For each of 9 films that contain oxygen, the table shows the ionisation energy, electron affinity and band gap. These figures were computed with PBEsol, using Quantum ESPRESSO. The structures come from an earlier relaxation with PBE.

| crystal | crystal structure | film | ionisation energy (eV) | electron affinity (eV) | band gap (eV) |
|---|---|---|---|---|---|
| BaSrO2(11-20) | R-3m | 9.6 Å | 2.849 | 1.335 | 1.51 |
| Rb2O(10-11) | R-3m | 18.2 Å | 1.753 | 1.433 | 0.32 |
| Sr2SO(11-20) | R-3m | 4.0 Å | 4.314 | 1.936 | 2.38 |
| YTaO4(100) | I-4m2 | 4.0 Å | 7.067 | 2.718 | 4.35 |
| Zr2Ti2SeO7(100) | – | 8 Å, Se at the surface | 7.015 | 4.547 | 2.47 |
| ZrGeSeO3(001) | – | 11 Å, Se at the surface | 4.874 | 4.621 | 0.25 |
| TiO2(100) | – | 9 Å, O at the surface | 7.713 | 5.303 | 2.41 |
| GeO2(001) | – | 9 Å, O at the surface | 8.097 | 6.216 | 1.88 |
| Si2Ge3O10(001) | – | 7 Å, Si at the surface | 7.584 | 7.022 | 0.56 |

In most pairs of crystals, the one with the larger electron affinity also has the higher ionisation energy. Compare ZrGeSeO3(001) with YTaO4(100). With 4.621 eV against 2.718 eV, ZrGeSeO3(001) has the larger electron affinity. Its ionisation energy, however, is lower, at 4.874 eV against 7.067 eV. At one end of the ionisation energy column stands GeO2(001) with 8.097 eV. At the other end stands Rb2O(10-11) with 1.753 eV.